Overview of the calculated density, band gap and volume per atom of crystals that contain arsenic

Calculations with SCAN in GPAW were carried out for 7 crystals that contain arsenic. The resulting density, band gap and volume per atom are summarized in the table. No calculation is required for the mean atomic mass, which is determined by the formula.

| crystal | structure | density (g/cm³) | band gap (eV) | mean atomic mass (u) | volume per atom (Å³) |
|---|---|---|---|---|---|
| K2Be2AsP | P-6m2 | 2.59 | 1.147 | 34 | 21.572 |
| CaLiAs | P-6m2 | 3.15 | 0.623 | 41 | 21.438 |
| SrLiAs | P-6m2 | 3.89 | 0.995 | 56 | 24.105 |
| ScAs | rock salt | 4.87 | 0.000 | 60 | 20.435 |
| GaAlAs2 | R3m | 4.48 | 1.208 | 62 | 22.831 |
| AlInAs2 | P3m1 | 4.78 | 0.942 | 73 | 25.349 |
| BaLiAs | P-6m2 | 4.44 | 0.942 | 73 | 27.307 |

The highest density in the table is found for ScAs (4.87 g/cm³), and the lowest density for K2Be2AsP (2.59 g/cm³). In most cases, the density is higher where the mean atomic mass is higher. One deviation is seen for BaLiAs compared with ScAs: the mean atomic mass is higher for BaLiAs (73 u) than for ScAs (60 u), whereas the density of BaLiAs (4.44 g/cm³) is lower than that of ScAs (4.87 g/cm³). The lower density of BaLiAs compared with ScAs is due to its larger volume per atom, 27.307 Å³ against 20.435 Å³. This outweighs the heavier atoms of BaLiAs. A steady rise in the density is observed when a single element is replaced by its heavier group homologues (CaLiAs 3.15 g/cm³, SrLiAs 3.89 g/cm³, BaLiAs 4.44 g/cm³).